### Results for crystals of three elements: elastic constant C13 and elastic constant C12

Each of the 15 crystals of three elements in the table has its elastic constant C13 and elastic constant C12 listed, as calculated with EAM in LAMMPS 22 Jul 2025.

| crystal | C13 (GPa) | C12 (GPa) |
|---|---|---|
| CoCu2Pt2 (R3m) | 118.9 | 153 |
| Fe2NiPt (P4/mmm) | 161.1 | 169 |
| FeCoPd2 (P4/mmm) | 167.1 | 160 |
| TiTaAg2 (P-6m2) | 69.0 | 155 |
| Co3Ni2Pt (I4_1/amd) | 168.4 | 167 |
| ZrTaCu2 (P4mm) | 121.3 | 52 |
| CoNi3Pd4 (R-3m) | 113.0 | 128 |
| Al2CuAg2 (R3m) | 73.7 | 85 |
| Al3CuAg (P3m1) | 60.6 | 94 |
| TaAl10W (P312) | 41.2 | 71 |
| Fe2Pd3Pt3 (P4mm) | 200.3 | 203 |
| CoCu2Ag (R3m) | 92.1 | 101 |
| CoCuPt2 (R3m) | 132.3 | 163 |
| Co3Ni2Pd (P3m1) | 112.1 | 129 |
| FeNi2Pd (I4/mmm) | 133.2 | 133 |

No crystal here exceeds the elastic constant C13 of Fe2Pd3Pt3, which is 200.3 GPa, and none falls below that of TaAl10W, which is 41.2 GPa. There is a tendency for the elastic constant C13 to be higher in crystals whose elastic constant C12 is higher.

Compare TiTaAg2 with ZrTaCu2. With 155 GPa, TiTaAg2 has a higher elastic constant C12 than ZrTaCu2 (52 GPa), and still its elastic constant C13 of 69.0 GPa is lower than that of ZrTaCu2, which is 121.3 GPa. A mean elastic constant C13 of 58.5 GPa holds for the 3 crystals that contain aluminium, compared with 132.4 GPa for the others.